### A survey of crystals that contain cadmium: computed formation energy, maximum zone-centre phonon frequency without LO shift, Young's modulus and elastic constant C44

The following table reports calculated values of the formation energy, maximum zone-centre phonon frequency without LO shift, Young's modulus and elastic constant C44 for 8 crystals that contain cadmium, obtained at the PBEsol level in VASP 6.6.1.

```
crystal	formation energy (eV/atom)	max. phonon at Γ, no LO shift (cm⁻¹)	Young's modulus (GPa)	C44 (GPa)
ZnCd2HgTe4 (P-4m2)	-0.3102	175.3	43	21.9
Mg2ZnCdTe4 (P3m1)	-0.5874	274.6	36	10.9
CdPb2Te2S (P-3m1)	-0.3858	186.1	56	25.3
InCdBiTe (R3m)	-0.1382	150.3	39	12.8
MnCd2 (P4/mmm)	0.3365	230.4	75	45.2
CsCdP (P4/nmm)	-0.3605	247.7	40	12.7
ScCd (CsCl type)	-0.3291	177.8	94	63.8
LiCdPdSn (F-43m)	-0.4781	312.1	79	56.5
```

The formation energy spans the range from -0.5874 eV/atom for Mg2ZnCdTe4 to 0.3365 eV/atom for MnCd2. Taken together, the entries show the formation energy falling as the maximum zone-centre phonon frequency without LO shift grows in most cases, so that a higher maximum zone-centre phonon frequency without LO shift mostly goes with a lower formation energy. A counterexample is provided by MnCd2, whose maximum zone-centre phonon frequency without LO shift is higher than that of ZnCd2HgTe4 (230.4 cm⁻¹ against 175.3 cm⁻¹) while its formation energy is higher (0.3365 eV/atom against -0.3102 eV/atom).

Whether all of these crystals can be made is not something calculations of this kind can settle, and some of them exist only on paper.